**Calculated minimum direct gap and surface energy of films with (100) faces**

All values in the table were calculated with PBEsol using Quantum ESPRESSO 7.5. They cover the minimum direct gap and surface energy of 7 films with (100) faces.

```
crystal	crystal structure	film	minimum direct gap (eV)	surface energy (J/m²)
Zn2SeS(100)	Pmn2_1	3.9 Å	2.951	0.35
Ga2InAs2P(100)	I-4m2	8.1 Å	1.004	0.65
BaLiGaP2(100)	I-4m2	4.0 Å	0.898	0.63
Rb2CdCl4(100)	I4/mmm	10.4 Å	3.586	0.15
ZnCd4Se3S2(100)	Imm2	6.2 Å	1.650	0.41
RbNaLi2O2(100)	Pmn2_1	3.4 Å	1.625	0.44
Ga2InP3(100)	I-4m2	7.9 Å	1.443	0.78
```

Rb2CdCl4(100) has the largest minimum direct gap in the table (3.586 eV), and BaLiGaP2(100) has the smallest minimum direct gap (0.898 eV). Minimum direct gap and surface energy mostly move in opposite directions in this set. Compare Ga2InP3(100) and BaLiGaP2(100): minimum direct gap 1.443 eV and 0.898 eV, surface energy 0.78 J/m² and 0.63 J/m². Despite the larger minimum direct gap, Ga2InP3(100) has the higher surface energy. The mean minimum direct gap is 1.115 eV for the 3 crystals that contain gallium and 2.453 eV for all others.